Here we look at 14 films with (10-10) faces. Their band gap, ionisation energy and electron affinity were calculated in VASP with PBEsol, and the table below shows the results.

| crystal | crystal structure | film | band gap (eV) | ionisation energy (eV) | electron affinity (eV) |
|---|---|---|---|---|---|
| SnC(10-10) | P6_3mc | 6.2 Å, H-capped | 2.12 | 4.611 | 2.5 |
| C(10-10) | P6_3/mmc | 10.8 Å, H-capped | 2.10 | 2.941 | 0.8 |
| ScAlN2(10-10) | R-3m | 3.5 Å | 1.66 | 4.409 | 2.7 |
| PtTe2(10-10) | CdI2 type | 3.5 Å | 0.40 | 4.702 | 4.3 |
| Al6SeC3S2(10-10) | – | 10 Å, Al at the surface | 1.54 | 4.834 | 3.3 |
| InAs(10-10) | wurtzite | 7.4 Å | 0.81 | 4.916 | 4.1 |
| Sc2AlN3(10-10) | P-3m1 | 8.0 Å | 0.76 | 3.928 | 3.2 |
| AlN(10-10) | P6_3/mmc | 11.4 Å | 1.89 | 4.726 | 2.8 |
| Al2GaInO6(10-10) | P-3m1 | 8.2 Å | 1.68 | 6.091 | 4.4 |
| LiGaPb2O6(10-10) | P-31m | 9.3 Å | 0.55 | 6.356 | 5.8 |
| ScAuO2(10-10) | P6_3/mmc | 5.6 Å | 2.38 | 5.386 | 3.0 |
| CdO(10-10) | wurtzite | 9.4 Å | 0.36 | 5.704 | 5.3 |
| Ga2BN3(10-10) | – | 8 Å, B at the surface | 2.07 | 6.007 | 3.9 |
| BaZnO2(10-10) | P3_121 | 11.9 Å | 1.91 | 4.235 | 2.3 |

There is a general tendency in the table for the electron affinity to decrease as the band gap increases. You can see an exception in Al2GaInO6(10-10) and Sc2AlN3(10-10): Al2GaInO6(10-10) has the larger band gap of the two, 1.68 eV compared with 0.76 eV, and still its electron affinity (4.4 eV) is larger than that of Sc2AlN3(10-10) (3.2 eV). The band gap is largest for ScAuO2(10-10), at 2.38 eV, and smallest for CdO(10-10), at 0.36 eV.